Using PBEsol in VASP, we calculated the volume per atom, density and formation energy of 10 crystals that contain antimony, and the results are collected in the table below. The mean atomic mass needs no calculation of this kind, as it follows from the formula alone. Calculations of this type do not settle whether every crystal listed here can be made, and some of them are purely hypothetical.

| crystal | structure | volume per atom (Å³) | density (g/cm³) | mean atomic mass (u) | formation energy (eV/atom) |
|---|---|---|---|---|---|
| AlBiSb2 | P-4m2 | 35.391 | 5.62 | 120 | 0.1651 |
| Bi3Sb2Te5 | R-3m | 31.056 | 8.07 | 151 | -0.0523 |
| SrHfBiSb | R3m | 29.773 | 8.32 | 149 | -0.6361 |
| AlGa2InSb3P | P1 | 27.883 | 5.04 | 85 | -0.1118 |
| In2Sb2Te3Se3 | Imm2 | 27.410 | 6.62 | 109 | -0.1794 |
| Al5In2Sb2As5 | R3m | 25.974 | 4.49 | 70 | -0.2453 |
| AlSbAsP | Cc | 21.901 | 4.83 | 64 | -0.0783 |
| Li3SbS4 | I-42m | 21.373 | 2.63 | 34 | -0.8454 |
| TaNbSbAs2P | Cm | 18.387 | 8.68 | 96 | -0.4831 |
| Na2NbSbO6 | R-3 | 11.725 | 5.05 | 36 | -2.1438 |

On the whole, crystals with a higher mean atomic mass also have a higher density, though the rule is not strict. One pair that breaks the pattern is AlBiSb2 and TaNbSbAs2P. Although AlBiSb2 has a higher mean atomic mass (120 u, compared with 96 u for TaNbSbAs2P), its density is lower (5.62 g/cm³, compared with 8.68 g/cm³). One might expect the crystal with heavier atoms to be denser, but AlBiSb2 is less dense than TaNbSbAs2P. Its atoms occupy 35.391 Å³ each, against 18.387 Å³, and since density is mass per volume, that difference decides the matter. The same thing happens with Al5In2Sb2As5 and Na2NbSbO6, whose mean atomic masses are 70 u and 36 u respectively. Despite the higher mean atomic mass, Al5In2Sb2As5 ends up with a density of 4.49 g/cm³, which is lower than the 5.05 g/cm³ of Na2NbSbO6. Heavier atoms do not guarantee a denser crystal. Al5In2Sb2As5 has them, yet its volume per atom, 25.974 Å³, is enough larger than that of Na2NbSbO6, 11.725 Å³, to leave it the less dense of the two. Of all the crystals here, TaNbSbAs2P has the highest density, at 8.68 g/cm³, and Li3SbS4 the lowest density, at 2.63 g/cm³. The 3 crystals that contain bismuth have a mean density of 7.34 g/cm³, against 5.33 g/cm³ for the rest.